Calculated mean nearest-neighbour distance and Poisson's ratio of crystals that contain tin

The following table holds 12 crystals that contain tin. For each of them the mean nearest-neighbour distance and Poisson's ratio were calculated with LDA, and the program used was Quantum ESPRESSO.

```
crystal      structure  mean nearest-neighbour distance (Å)  Poisson's ratio
ScPd2Sn        Heusler                                 2.78           0.3919
SiSn              Pmma                                 2.49           0.2662
Sr3SnTe4         Pm-3m                                 3.24           0.2674
LaSn2Pb         P4/mmm                                 3.35           0.2942
SnSe         rock salt                                 2.95           0.2593
SnTe         rock salt                                 3.12           0.2337
LaSnPb2         P4/mmm                                 3.38           0.3012
Sn3TeSe2         P-3m1                                 2.98           0.2667
ScCuSn    half-Heusler                                 2.63           0.2481
SnPb3Te4         Pm-3m                                 3.17           0.2473
Nb6IrSn           Pm-3                                 2.59           0.3229
SrSn3Te4         Pm-3m                                 3.16           0.2785
```

The mean nearest-neighbour distance and the Poisson's ratio do not appear to be related in any clear way here. The 5 crystals that contain tellurium have a mean Poisson's ratio of 0.2587, the others one of 0.2977. The Poisson's ratio ranges from 0.2337 for SnTe up to 0.3919 for ScPd2Sn.